# Crystals of four elements and their minimum direct gap and density

The table lists the minimum direct gap and density of 11 crystals of four elements. All values were calculated with PBEsol in Quantum ESPRESSO 7.5.

```
crystal       structure  minimum direct gap (eV)  density (g/cm³)
Li6PIO5           F-43m                      5.3            3.143
KMg4As2P         P4/mmm                      1.2            2.723
BaZrB2O6            R-3                      4.3            4.414
AlGa3As3P            Cm                      0.9            4.625
LaTi2TaO8         I-4m2                      2.7            5.813
AlGaIn2As4        P-42m                      0.2            5.129
GaCu2BTe4           I-4                      0.9            6.215
Al3GaAs2P2        P-4m2                      1.4            3.490
Sc3Al2BN6          Amm2                      1.3            3.560
SrLaAlO4           I4mm                      3.2            6.017
Sr10As5Br4Cl       R-3m                      1.3            4.223
```

The largest value of the density is 6.215 g/cm³, for GaCu2BTe4. The smallest is 2.723 g/cm³, for KMg4As2P. The minimum direct gap and the density show no clear relation in this table. The mean density is 3.495 g/cm³ for the crystals that contain phosphorus. There are 4 of them. The mean for all other crystals is 5.053 g/cm³.